This table holds calculated elastic constant C12, Young's modulus and elastic constant C44 for 6 crystals that contain barium. The method was PBE+SOC, and the program was SIESTA.

| crystal | structure | C12 (GPa) | Young's modulus (GPa) | C44 (GPa) |
|---|---|---|---|---|
| BaTiO3 | cubic perovskite | 102.80 | 273.4 | 126.62 |
| BaZrO3 | cubic perovskite | 75.41 | 234.0 | 85.62 |
| BaSnO3 | cubic perovskite | 65.11 | 219.4 | 89.49 |
| BaO | rock salt | 43.10 | 99.9 | 38.30 |
| BaS | rock salt | 17.26 | 62.7 | 18.57 |
| BaSe | rock salt | 13.84 | 55.8 | 16.07 |

- The highest Young's modulus is that of BaTiO3, at 273.4 GPa, and the lowest is that of BaSe, at 55.8 GPa.
- The two orders, by elastic constant C12 and by Young's modulus, match entry for entry.
- In the series BaO 99.9 GPa, BaS 62.7 GPa, BaSe 55.8 GPa, one element moves down its group and the Young's modulus falls each time.
- Mean Young's modulus: 72.8 GPa for the 3 crystals that have the rock-salt structure, 242.3 GPa for the others.